Below we give the gap between filled and empty levels and maximum atomic spin moment for 7 point defects in crystals that contain vanadium, as calculated with PBE in SIESTA 5.4.2. A preceding relaxation with PBEsol provides the crystal structures used here.

| crystal | crystal structure | defect | gap between filled and empty levels (eV) | max. spin moment of an atom (μB) |
|---|---|---|---|---|
| VAlSe4 | I-4 | V-on-Al antisite, +1.2% biaxial strain in the (001) plane, cell of 30 atoms | 0.0 | 1.0 |
| V2CoO6 | C2/m | F interstitial, cell of 28 atoms | 0.0 | 2.6 |
| VTl3S4 | I-43m | I-doped, cell of 32 atoms | 0.0 | 0.9 |
| VCoNiSi3 | R3m | Co-on-Si antisite (next to 3 Co and 1 Ni), cell of 24 atoms | 0.3 | 1.0 |
| Ta3VO10 | Amm2 | 5% N | 0.8 | 0.7 |
| Na3VO4 | I-42m | V vacancy, cell of 31 atoms | 0.8 | 0.3 |
| YVO4 | I4_1/amd | V vacancy, cell of 35 atoms | 0.8 | 0.4 |

- The gap between filled and empty levels and the maximum atomic spin moment run in opposite directions: where the gap between filled and empty levels is larger, the maximum atomic spin moment is usually smaller.
- Compared with I-doped VTl3S4, the Co-on-Si antisite in VCoNiSi3 has a larger gap between filled and empty levels (0.3 eV against 0.0 eV), yet a larger maximum atomic spin moment (1.0 μB against 0.9 μB), contrary to the trend.
- The table spans maximum atomic spin moment values between 0.3 μB, for the V vacancy in Na3VO4, and 2.6 μB, for the F interstitial in V2CoO6.